For 17 crystals of space group R-3m, the mean nearest-neighbour distance, c-axis product of resistivity and mean free path and c-axis Drude plasma energy have been calculated with PBEsol, using the unnamed code. The results are collected in the table below.

```
crystal   mean nearest-neighbour distance (Å)  c-axis product of resistivity and mean free path (×10⁻¹⁶ Ω m²)  c-axis Drude plasma energy (eV)
Ca2N                                     2.40                                                          249.23                            0.952
Sc3N2                                    2.18                                                           58.87                            1.650
W3N2                                     2.16                                                           35.28                            2.389
ZrMoGe2                                  2.58                                                           30.29                            2.520
La2C                                     2.56                                                           34.78                            2.550
CaGe2                                    2.71                                                           40.53                            2.735
Hf3C2                                    2.25                                                           28.41                            2.749
Sc                                       3.17                                                            7.86                            3.776
Hf2Al3Pd                                 2.72                                                           11.18                            4.047
NbVC2                                    2.13                                                           10.45                            5.056
Ta2W3                                    2.74                                                           12.09                            5.788
Ta2Mo3                                   2.72                                                           10.56                            5.988
ZrHfN2                                   2.25                                                            8.10                            7.698
AlGaAu                                   2.60                                                           10.17                            7.744
Au                                       2.87                                                            8.94                            8.621
Cu                                       2.51                                                            7.08                            8.720
RhRu                                     2.66                                                            4.77                            8.801
```

The largest c-axis product of resistivity and mean free path in the table belongs to Ca2N (249.23 ×10⁻¹⁶ Ω m²), the smallest to RhRu (4.77 ×10⁻¹⁶ Ω m²). In general, the higher the c-axis Drude plasma energy, the smaller the c-axis product of resistivity and mean free path, with some exceptions.

Ta2Mo3 and Sc form an exception: the higher c-axis Drude plasma energy belongs to Ta2Mo3 (5.988 eV, compared with 3.776 eV), whereas its c-axis product of resistivity and mean free path (10.56 ×10⁻¹⁶ Ω m²) is larger than that of Sc (7.86 ×10⁻¹⁶ Ω m²). Taking separately the 4 crystals that contain nitrogen, one obtains a mean c-axis product of resistivity and mean free path of 87.87 ×10⁻¹⁶ Ω m². The other crystals give a mean of 16.70 ×10⁻¹⁶ Ω m².